### Density of states near the Fermi level and work function for films with (100) faces that contain molybdenum

We calculated the density of states near the Fermi level and work function of 6 films with (100) faces that contain molybdenum at the LDA level with VASP. The values are listed in the table below. The crystal structures had previously been relaxed with PBEsol.

| crystal | crystal structure | film | DOS within 0.2 eV of the Fermi level (states/eV per atom) | work function (eV) |
|---|---|---|---|---|
| MoP2(100) | C2/m | 14.7 Å | 0.344 | 4.8 |
| WMoSi4(100) | C2/m | 11.7 Å | 0.427 | 4.7 |
| MoGe2(100) | Pnma | 12.6 Å | 0.491 | 5.0 |
| ReMo2(100) | Fmmm | 6.2 Å | 0.622 | 4.3 |
| TaWMo(100) | Fmm2 | 7.9 Å | 0.973 | 4.4 |
| Ti2Mo3(100) | C2/m | 6.3 Å | 1.298 | 3.6 |

The values of density of states near the Fermi level span the interval between 0.344 states/eV per atom, for MoP2(100), and 1.298 states/eV per atom, for Ti2Mo3(100). On the whole, the work function tends to be smaller where the density of states near the Fermi level is higher. The trend does not hold for MoGe2(100) and MoP2(100). The density of states near the Fermi level is higher for MoGe2(100) (0.491 states/eV per atom) than for MoP2(100) (0.344 states/eV per atom), but the work function of MoGe2(100), 5.0 eV, is larger than the 4.8 eV of MoP2(100).